# The minimum direct gaps of crystals of space group Pnma

Calculations with SCAN in VASP 6.6.1 supplied the minimum direct gaps for the 11 crystals of space group Pnma listed here. Relaxation of the crystal structures preceded these calculations and was carried out with PBEsol. No calculation was needed for the mean atomic mass, which is fixed by the composition of each crystal.

```
crystal  mean atomic mass (u)  minimum direct gap (eV)
BaI2                    130.4                      3.7
CsI3                    128.4                      2.2
CaH2                     14.0                      4.2
BaBr2                    99.0                      4.7
CsCNO                    43.7                      5.0
CsPbBr3                 116.0                      3.2
Ca2Si                    36.1                      0.4
Sr2Ge                    82.6                      0.6
TiO2                     26.6                      3.7
Sr2Si                    67.8                      0.6
BaCl2                    69.4                      5.6
```

No consistent connection between minimum direct gap and mean atomic mass can be read from these values. The 3 crystals that contain barium have a mean minimum direct gap of 4.7 eV, the others one of 2.5 eV.